The table below collects the distance to the site's neighbours, change in volume per atom and substitution energy for 10 point defects in crystals that contain bismuth. Every value comes from a PET-MAD-S 1.6 calculation carried out in UPET.

```
crystal      crystal structure                      defect  mean distance to neighbours (Å)  change in volume (%)  substitution energy (eV)
Ca4InBi                   P4mm  Hf-doped, cell of 24 atoms                           3.6558                -3.620                       2.2
La6Bi3SbAs2               C2/m   P-doped, cell of 36 atoms                           3.1318                -1.469                      -0.7
La4BiSb                   I4mm  Si-doped, cell of 30 atoms                           3.2698                -0.936                       1.4
BaSrBi6                 P4/mmm  Lu-doped, cell of 32 atoms                           3.4173                -0.834                       1.2
ZnSiBiAs                   R3m   S-doped, cell of 28 atoms                           2.4445                -0.098                      -0.4
Y2Pt2BiSb                  R3m  Pb-doped, cell of 24 atoms                           2.8829                 0.553                       1.1
BiAsSe                    Pnma  Sn-doped, cell of 24 atoms                           2.8234                 0.695                       0.4
InBiO3                     R3c  Tl-doped, cell of 40 atoms                           2.2736                 0.841                       2.6
Bi2TeO2                 I4/mmm  Pb-doped, cell of 25 atoms                           2.5240                 0.991                      -0.2
AlGaBi2                  P-4m2  Sn-doped, cell of 32 atoms                           2.9066                 1.513                       0.3
```

Among the crystals listed, the highest substitution energy belongs to Tl-doped InBiO3 (2.6 eV) and the lowest substitution energy to P-doped La6Bi3SbAs2 (-0.7 eV). There is no evident connection between the distance to the site's neighbours and the substitution energy of the crystals listed here. Taken together, the 3 crystals in the table that contain arsenic reach a mean substitution energy of -0.2 eV, while the others average 1.2 eV. Only neutral defects are included, and their energies are stated for atoms exchanged with the pure elements.